For 9 crystals that contain bromine we compute the Young's modulus, maximum zone-centre phonon frequency without LO shift and effective electron mass with PBE in SIESTA 5.4.2. The table gives the values.

```
crystal               Young's modulus (GPa)  max. phonon at Γ, no LO shift (cm⁻¹)  electron mass (mₑ)
Cs3Rb2I3Br2 (I4/mmm)                  17.50                                    92               0.350
KTlBr2 (P-3m1)                        17.93                                   129               0.392
Tl3Br2Cl (P-6m2)                      15.32                                   134               0.293
Cu4Br3Cl (Pm-3m)                      29.29                                   141               0.313
CuAgBr2 (R3m)                         13.71                                   157               0.182
InCdS2Br (C2/m)                       44.68                                   271               0.491
NaLiBrCl (R3m)                        36.68                                   308               0.383
Mg4As2BrCl (P2/m)                     53.77                                   332               0.281
Sc2BiBrO4 (P4/mmm)                    62.85                                   486               0.866
```

In most cases a higher Young's modulus comes with a higher maximum zone-centre phonon frequency without LO shift. A case that does not fit is the comparison of KTlBr2 (Young's modulus 17.93 GPa, maximum zone-centre phonon frequency without LO shift 129 cm⁻¹) with CuAgBr2 (Young's modulus 13.71 GPa, maximum zone-centre phonon frequency without LO shift 157 cm⁻¹), where the higher Young's modulus is accompanied by a lower maximum zone-centre phonon frequency without LO shift. The Young's modulus spans from 13.71 GPa for CuAgBr2 to 62.85 GPa for Sc2BiBrO4.

These calculations do not show whether all of these crystals can be made, and some of them exist only on paper.